For 9 films with (11-20) faces, the electron affinity, ionisation energy and band gap are given in the following table. The values were obtained from calculations with PBEsol in VASP 6.6.1.

```
crystal            crystal structure                   film  electron affinity (eV)  ionisation energy (eV)  band gap (eV)
SiGe3(11-20)                    P3m1        9.9 Å, H-capped                    3.43                   4.507           1.07
CdPb3Te4(11-20)                 R-3m                  6.7 Å                    4.34                   4.654           0.31
GeSnTeSe(11-20)                  R3m                  8.3 Å                    4.10                   4.663           0.56
Ga2InSbAs2(11-20)               P3m1                  8.4 Å                    3.97                   4.775           0.80
Ga4Sb2AsP(11-20)                   –  8 Å, P at the surface                    4.05                   4.822           0.78
Al5Sb4As(11-20)                  R3m                  8.6 Å                    4.27                   4.966           0.69
ZnAlSbTe(11-20)                  R3m                  4.3 Å                    3.51                   5.256           1.74
AlInAs2(11-20)                  P3m1                  8.3 Å                    3.90                   5.312           1.41
Zn2CdSe2S(11-20)                P3m1                  6.0 Å                    3.88                   5.741           1.86
```

For Zn2CdSe2S(11-20), the band gap is largest in the table, at 1.86 eV. For CdPb3Te4(11-20), it is smallest, at 0.31 eV. In general, the electron affinity tends to be smaller where the band gap is larger. This is a tendency, not a strict rule. The trend does not hold everywhere. Compared with SiGe3(11-20), Zn2CdSe2S(11-20) has a larger band gap (1.86 eV against 1.07 eV), but its electron affinity is larger (3.88 eV against 3.43 eV).